Calculated values of transverse speed of sound, elastic constant C12, elastic constant C33 and elastic constant C13 are given below for 8 crystals of space group R3m. All were obtained with GFN1-xTB in tblite.

| crystal | transverse speed of sound (km/s) | C12 (GPa) | C33 (GPa) | C13 (GPa) |
|---|---|---|---|---|
| Al3In2AsP4 | 2.721 | 50.5 | 120 | 41.09 |
| Al2Ga5SbAs6 | 2.077 | 54.7 | 110 | 34.82 |
| Al5B2As5P2 | 2.537 | 66.0 | 172 | 51.48 |
| Ga7As5P2 | 2.634 | 38.6 | 115 | 32.11 |
| Si4Ge5Sn | 2.839 | 49.2 | 134 | 43.71 |
| Al5As3P2 | 3.133 | 47.5 | 127 | 38.51 |
| In4BiAsP2 | 1.696 | 44.0 | 79 | 38.67 |
| B4SbAs2P | 4.659 | 71.2 | 336 | 57.83 |

- For B4SbAs2P, an elastic constant C33 of 336 GPa is obtained, the highest in the table. The lowest, 79 GPa, is obtained for In4BiAsP2.
- Crystals with a higher elastic constant C33 tend to have a higher elastic constant C13 as well, though not without exceptions.
- One departure from this is found for Ga7As5P2 compared with In4BiAsP2. The elastic constant C33 is higher for Ga7As5P2 (115 GPa against 79 GPa), but the elastic constant C13 is lower (32.11 GPa against 38.67 GPa).

Some of the crystals considered exist only on paper. Calculations of this kind do not settle whether all of them can be made.